### Calculated band gap and lattice parameter a of crystals of space group P3

This table holds calculated band gap and lattice parameter a for 8 crystals of space group P3. The calculations were done in the unnamed plane-wave code at the PBE level.

| crystal | band gap (eV) | a (Å) |
|---|---|---|
| La3Ga2TlPb3 | 0.0 | 8.1103 |
| Ti3Ir3SiGe2 | 0.0 | 6.3928 |
| K4VSbO6 | 1.8 | 6.1698 |
| K4NbSbO6 | 2.8 | 6.1638 |
| K4TaSbO6 | 3.1 | 6.1272 |
| Ta3Nb2VN6 | 0.0 | 5.1932 |
| SiGe3O8 | 3.5 | 5.1718 |
| Si3GeO8 | 4.5 | 5.1178 |

Crystals with a larger band gap mostly have a smaller lattice parameter a. Compare K4VSbO6 with Ta3Nb2VN6. The band gap of K4VSbO6 is larger (1.8 eV against 0.0 eV), while its lattice parameter a is larger (6.1698 Å against 5.1932 Å), contrary to the tendency.